# Crystals of two elements, calculated volume per atom and density

The table lists volume per atom and density for 13 crystals of two elements, calculated with AM05 in VASP 6.6.1. The mean atomic mass is not calculated but follows from the formula.

| crystal | structure | volume per atom (Å³) | mean atomic mass (u) | density (g/cm³) |
|---|---|---|---|---|
| GeO2 | rutile | 9.62 | 34.88 | 6.020 |
| Mn3Ge | P6_3/mmc | 11.45 | 59.36 | 8.607 |
| TiCu2 | Cmcm | 12.87 | 58.32 | 7.527 |
| MnS2 | Pnnm | 13.40 | 39.69 | 4.917 |
| YN | rock salt | 14.32 | 51.46 | 5.969 |
| Al2W | Cmmm | 14.89 | 79.27 | 8.841 |
| SiGe2 | P6_3/mmc | 17.03 | 57.78 | 5.635 |
| SiGe | NiAs type | 17.42 | 50.36 | 4.802 |
| Li5Y | P6/mmm | 21.68 | 20.60 | 1.578 |
| CdSe | rock salt | 22.50 | 95.69 | 7.062 |
| PtBi | NiAs type | 22.57 | 202.03 | 14.866 |
| AlAs | zinc blende | 23.00 | 50.95 | 3.678 |
| TlI | rock salt | 42.86 | 165.64 | 6.418 |

Density and mean atomic mass tend to rise together. GeO2 is an exception: its density is higher than that of AlAs (6.020 g/cm³ against 3.678 g/cm³), yet its mean atomic mass is lower (34.88 u against 50.95 u).

Despite heavier atoms, AlAs is less dense than GeO2. Each atom of AlAs takes up 23.00 Å³, each of GeO2 9.62 Å³, and this explains the difference. The density is highest for PtBi (14.866 g/cm³) and lowest for Li5Y (1.578 g/cm³).